## Table of formation energy and bulk modulus for crystals of space group Pmn2_1 that contain silicon

Each row of the table is one of 8 crystals of space group Pmn2_1 that contain silicon. The columns give the formation energy and bulk modulus. All entries were obtained with MACE-MPA-0 in MACE. Limitation: the calculations say nothing about whether the crystals can be made. Some exist only on paper.

| crystal | formation energy (eV/atom) | bulk modulus (GPa) |
|---|---|---|
| Ru4SiGe | -0.242 | 290.2 |
| ZrTaIr2Si2 | -0.987 | 237.7 |
| ZrIr2MoSi2 | -0.841 | 227.8 |
| Ti2PdPtSi2 | -0.940 | 178.0 |
| Fe2SiGe | -0.208 | 137.2 |
| CoAuSiGe | -0.042 | 121.3 |
| HfNiSiGe | -0.426 | 97.4 |
| Li2CdSiO4 | -2.323 | 79.2 |

No clear tendency links the bulk modulus to the formation energy here. Ru4SiGe has the highest bulk modulus of the table, 290.2 GPa. Li2CdSiO4 has the lowest, 79.2 GPa.